For this exercise, 9 crystals that contain sulfur were calculated with HLE17 in VASP, and the table gives their band gaps. These calculations start from structures that had already been relaxed with HSE06+D3. The mean atomic mass is taken from the formula, not computed in the calculations.

| crystal | structure | mean atomic mass (u) | band gap (eV) |
|---|---|---|---|
| H3C4S | P2_1/c | 10.39 | 2.8 |
| Mg2Al2Te2S3 | P-3m1 | 50.44 | 3.0 |
| ZrS2 | CdI2 type | 51.78 | 1.3 |
| SnS2 | P6_3mc | 60.94 | 1.8 |
| SnS2 | R-3m | 60.94 | 1.7 |
| P2Te2S | R-3m | 69.84 | 0.6 |
| PdPt3S8 | R-3m | 79.01 | 0.7 |
| WS2 | R3m | 82.65 | 1.4 |
| Bi2Te2S | R-3m | 141.04 | 0.8 |

- If we order the crystals by band gap, the mean atomic mass mostly falls along the list.
- A case that runs against it is WS2, whose band gap of 1.4 eV exceeds the 0.6 eV of P2Te2S, while its mean atomic mass of 82.65 u is higher than the value for P2Te2S, 69.84 u.
- Of the crystals in the table, Mg2Al2Te2S3 has the largest band gap, 3.0 eV, and P2Te2S the smallest, 0.6 eV.